## Density of states near the Fermi level, elastic constant C11 and Young's modulus in crystals of space group I4mm

Here are 12 crystals of space group I4mm, each with its density of states near the Fermi level, elastic constant C11 and Young's modulus. None of these numbers is measured. They come from PBEsol calculations that I ran in VASP 6.6.1.

| crystal | DOS within 0.2 eV of the Fermi level (states/eV per atom) | C11 (GPa) | Young's modulus (GPa) |
|---|---|---|---|
| BaGa3Pt | 0.487 | 111.2 | 81.5 |
| HfTiAg | 0.504 | 198.1 | 138.2 |
| TiAlCo | 0.940 | 259.8 | 194.3 |
| AlCu2Ag2 | 0.260 | 154.5 | 104.2 |
| LaGa3Rh | 0.597 | 133.8 | 83.2 |
| TaNbVC3 | 0.415 | 619.7 | 529.2 |
| ZrTiVN3 | 0.550 | 511.3 | 396.5 |
| Al2NiAgRu | 0.382 | 264.7 | 213.0 |
| CaIrSi3 | 0.374 | 157.7 | 123.7 |
| LaIrSi3 | 0.323 | 228.7 | 181.9 |
| SrMg2InSn | 0.263 | 70.9 | 68.0 |
| HfTaWC3 | 0.326 | 581.7 | 511.4 |

If I sort the table by Young's modulus, TaNbVC3 comes out on top at 529.2 GPa and SrMg2InSn at the bottom at 68.0 GPa. The order by elastic constant C11 and the order by Young's modulus are identical for every crystal in the table. These calculations do not show which of the crystals can be made in practice. Some of them exist only on paper.